Below you'll find the mean nearest-neighbour distance and formation energy of 10 crystals that contain mercury. Everything was calculated in VASP at the r2SCAN level. The mean atomic mass follows directly from the chemical formula, so no calculation was needed for it. These calculations don't show which of the crystals can be made. A few of them are known only on paper.

```
crystal       structure  mean nearest-neighbour distance (Å)  formation energy (eV/atom)  mean atomic mass (u)
ZnAg2HgAs2S6         P1                               2.3384                      -0.301                    69
GaCuHg2S4          Ama2                               2.3560                      -0.440                    83
MgZn4Hg3S8          R3m                               2.3785                      -0.738                    72
MgZn2HgS4          P3m1                               2.3857                      -0.922                    60
CdHgAs4          P222_1                               2.5387                      -0.059                   102
Cd2Hg2SeS3         P3m1                               2.5722                      -0.478                   100
Cd5HgSe3S3         P3m1                               2.5796                      -0.670                    91
Cu2HgSnTe4         Ama2                               2.6443                      -0.179                   120
Cd3Hg2Te3Se2        R3m                               2.7437                      -0.454                   128
HgPbTe2            R-3m                               3.1263                      -0.241                   166
```

There's a general trend here: the higher the mean atomic mass, the larger the mean nearest-neighbour distance, more or less. GaCuHg2S4 and MgZn2HgS4 don't follow the trend. The mean atomic mass of GaCuHg2S4 is 83 u, that of MgZn2HgS4 60 u, yet GaCuHg2S4 has the smaller mean nearest-neighbour distance: 2.3560 Å against 2.3857 Å.

Compare CdHgAs4 with Cd5HgSe3S3 as well: CdHgAs4 has a higher mean atomic mass, 102 u against 91 u, and still its mean nearest-neighbour distance of 2.5387 Å is smaller than the 2.5796 Å we get for Cd5HgSe3S3. HgPbTe2 has the largest mean nearest-neighbour distance here, 3.1263 Å. At the other end is ZnAg2HgAs2S6, with 2.3384 Å.